Here we present defect formation energy, density of states near the Fermi level and outward shift of the neighbours for 7 point defects in crystals that contain nitrogen, all calculated with r2SCAN in the unnamed code.

| crystal | crystal structure | defect | defect formation energy (eV) | DOS within 0.4 eV of the Fermi level (states/eV per atom) | mean outward shift of neighbours (Å) |
|---|---|---|---|---|---|
| Nb3CN2 | P-6m2 | Nb vacancy (next to 3 C and 3 N), cell of 23 atoms | 4.2 | 0.3 | 0.116 |
| Zr3HfN4 | C2/m | Zr vacancy (site 1 of 3), cell of 31 atoms | 2.3 | 0.2 | 0.088 |
| TiNbCN | C2/m | N vacancy (next to 2 Nb and 4 Ti), cell of 31 atoms | 2.4 | 0.4 | 0.075 |
| ZrHfNbN3 | Imm2 | Zr vacancy, cell of 29 atoms | 2.1 | 0.3 | 0.075 |
| Hf2Ti5N7 | C2/m | Hf vacancy, cell of 27 atoms | 2.9 | 0.3 | 0.070 |
| HfTi4N5 | R-3m | Hf vacancy, cell of 39 atoms | 2.0 | 0.4 | 0.062 |
| WMo7N8 | Pmm2 | N vacancy (site 3 of 4), cell of 31 atoms | 1.5 | 0.4 | -0.022 |

- Crystals with a larger outward shift of the neighbours tend to have a higher defect formation energy as well.
- An exception appears for the Zr vacancy in Zr3HfN4 and the Hf vacancy in Hf2Ti5N7, where the Zr vacancy in Zr3HfN4 has the larger outward shift of the neighbours (0.088 Å against 0.070 Å) but a lower defect formation energy (2.3 eV against 2.9 eV).
- The Nb vacancy in Nb3CN2 shows the highest defect formation energy in the table, at 4.2 eV, while the N vacancy in WMo7N8 shows the lowest, at 1.5 eV.
- For the 3 crystals that contain niobium, the defect formation energy averages 2.9 eV. The other crystals average 2.2 eV.

We consider neutral defects only, and their energies assume atoms are exchanged with the pure elements.